### Crystals of space group C2/m: maximum atomic spin moment and density

For this comparison I took 13 crystals of space group C2/m and calculated their maximum atomic spin moment and density with PBE, using VASP.

| crystal | max. spin moment of an atom (μB) | density (g/cm³) |
|---|---|---|
| Na2VFeO4 | 3.6 | 4.210 |
| MgFeS2O8 | 3.6 | 3.213 |
| KNaCo4Se4 | 0.9 | 5.300 |
| CoNi2Pd | 1.8 | 9.668 |
| Ni2PbAs2H2O10 | 0.8 | 5.370 |
| Cr3Se4 | 3.4 | 5.597 |
| Ru2PbAs2H2O10 | 0.8 | 5.722 |
| Sr3CdFe2O6 | 3.0 | 5.549 |
| GdAlO3 | 6.8 | 6.227 |
| HfRuSn2O6 | 1.3 | 7.737 |
| MgMnO2 | 4.4 | 4.480 |
| VCr2Te4 | 3.3 | 6.431 |
| Na2VNiO4 | 1.5 | 4.335 |

The maximum atomic spin moment tells me little about the density here. The two do not seem to be related in any clear way. Splitting the table in two, I get a mean density of 4.324 g/cm³ for the 3 crystals that contain iron and of 6.087 g/cm³ for the rest.

Calculations like these cannot tell us whether all of these crystals can actually be made, and some of them exist only on paper.